## Computed density, volume per atom and basal-plane product of resistivity and mean free path for crystals of space group P-6m2

Below are 14 crystals of space group P-6m2 with their density, volume per atom and basal-plane product of resistivity and mean free path. All values were calculated with r2SCAN using VASP.

```
crystal  density (g/cm³)  volume per atom (Å³)  basal-plane product of resistivity and mean free path (×10⁻¹⁶ Ω m²)
TaNbGe2             7.95                 21.88                                                                14.18
Cu2AgSn             8.26                 17.78                                                                 8.13
Ag2AuSn            11.30                 19.52                                                                 8.54
InCuAg2             9.33                 17.54                                                                11.11
HfWC2              12.18                 13.17                                                                14.69
AgPd2Sn             9.32                 19.57                                                                11.98
In2AuSn             9.14                 24.76                                                                 9.81
AgAu2Sn            11.82                 21.79                                                                10.26
TiTaCu2             9.95                 14.84                                                                 9.51
InCu2Ag             8.17                 17.78                                                                 8.93
TiCu2Mo             8.03                 14.01                                                                 7.20
ZrWGe2              9.42                 18.52                                                                 9.85
HfTaCu2            12.60                 16.03                                                                 8.88
InCuAu2            13.53                 17.56                                                                11.98
```

Knowing the basal-plane product of resistivity and mean free path of a crystal here doesn't tell you much about its density.